Listed: Poisson's ratio and formation energy of 7 crystals of space group Pnma. All values were calculated with rev-vdW-DF2 in VASP 6.6.1.

| crystal | Poisson's ratio | formation energy (eV/atom) |
|---|---|---|
| HgSe | 0.304 | -0.103 |
| HgS | 0.297 | -0.175 |
| SnSe | 0.243 | -0.473 |
| GeSe | 0.238 | -0.247 |
| SnS | 0.236 | -0.600 |
| GeS | 0.206 | -0.398 |
| GeTe | 0.074 | -0.091 |

No clear relation between the Poisson's ratio and the formation energy is seen in this table.